## Volume per atom, Fermi velocity and density of crystals of two elements

Values for volume per atom, Fermi velocity and density of 9 crystals of two elements come from PBEsol calculations run in SIESTA. Mean atomic mass comes straight from the formula, not from the calculations.

| crystal | structure | volume per atom (Å³) | mean Fermi velocity (×10⁵ m/s) | mean atomic mass (u) | density (g/cm³) |
|---|---|---|---|---|---|
| RuW3 | P2/m | 15.26 | 4.549 | 163.1 | 17.750 |
| NbAu3 | P4/mmm | 17.16 | 6.073 | 171.0 | 16.546 |
| Ag3Hg | Cu3Au type | 17.51 | 12.907 | 131.1 | 12.429 |
| CuBi | NiAs type | 21.02 | 8.930 | 136.3 | 10.766 |
| InNi | WC type | 15.63 | 5.135 | 86.8 | 9.215 |
| TiMo3 | Cmmm | 15.48 | 4.451 | 83.9 | 9.006 |
| BaAs2 | P6/mmm | 27.95 | 4.434 | 95.7 | 5.687 |
| CrP | zinc blende | 17.92 | 4.308 | 41.5 | 3.845 |
| KS | NiAs type | 27.36 | 2.936 | 35.6 | 2.160 |

Ag3Hg has the highest Fermi velocity (12.907 ×10⁵ m/s), KS the lowest (2.936 ×10⁵ m/s). Where the Fermi velocity is higher, the density is mostly higher as well. Compare CuBi and RuW3: the Fermi velocity of CuBi is higher (8.930 ×10⁵ m/s against 4.549 ×10⁵ m/s), while its density is lower (10.766 g/cm³ against 17.750 g/cm³).